This table holds formation energy and band gap of 10 crystals that contain bismuth. Each value is a PBE+D3(BJ) result from GPAW 26.7.0.

```
crystal	structure	formation energy (eV/atom)	band gap (eV)
Cd2BiPTe6	P31m	-0.04	0.000
Bi2Sb2Se5S	Pm	-0.34	0.199
Bi4Sb4Te5SeS6	Pm	-0.25	0.535
YBiSe2S	R3m	-1.23	1.178
BiIO	P4/nmm	-1.18	1.600
Bi2Te2S	R3m	-0.28	0.581
CdHgBiF	P-6m2	-0.46	0.000
Bi2Sb2Te4SeS	Cm	-0.23	0.296
BaMg2Bi2	P-3m1	-0.62	0.659
SnBiBr	P3m1	-0.19	0.000
```

Mostly, the band gap is smaller in crystals whose formation energy is higher. The tendency does not always hold. For Bi4Sb4Te5SeS6, the formation energy is higher than for CdHgBiF (-0.25 eV/atom against -0.46 eV/atom), and still its band gap is larger (0.535 eV against 0.000 eV).